**Young's modulus and elastic constant C44 of crystals that contain tantalum**

The table lists the Young's modulus and elastic constant C44 of 16 crystals that contain tantalum. All values were calculated with MACE-MPA-0 in MACE.

```
crystal             Young's modulus (GPa)  C44 (GPa)
ZrTaC2 (P4/mmm)                       537        205
TaMo3C4 (Pm-3m)                       400        116
ZrHfTaN3 (P-3m1)                      275        136
Ta6AlPt (Pm-3)                        242         80
TaW3 (P4_2/mmc)                       227         60
TaCo2W2 (I4/mmm)                      224         95
TaPt2 (I4/mmm)                        199         93
Ta4NiRu (I422)                        175         67
TiTaRu4 (F-43m)                       151         73
Ta4C (Pm-3m)                          143         51
ErTaO4 (I-4m2)                        134         34
CaLaTa2O6 (Fm-3m)                     128         19
CaTaFe4 (F-43m)                       125         56
Ti2TaAlW4 (P4/mmm)                    124         64
Ta3Te4 (P6_3/m)                        85         52
SrTaNiAs2 (I-4m2)                      64         14
```

As a rule, a higher elastic constant C44 goes with a higher Young's modulus in this table. Not every pair follows the trend. For Ti2TaAlW4, the elastic constant C44 is 64 GPa and the Young's modulus is 124 GPa. For Ta4C, they are 51 GPa and 143 GPa. So Ti2TaAlW4 has the higher elastic constant C44 but the lower Young's modulus. Group the crystals by whether they contain carbon. There are 3 that do, with a mean elastic constant C44 of 124 GPa. The others have a mean elastic constant C44 of 65 GPa. ZrTaC2 has the highest elastic constant C44, with 205 GPa. SrTaNiAs2 has the lowest, with 14 GPa.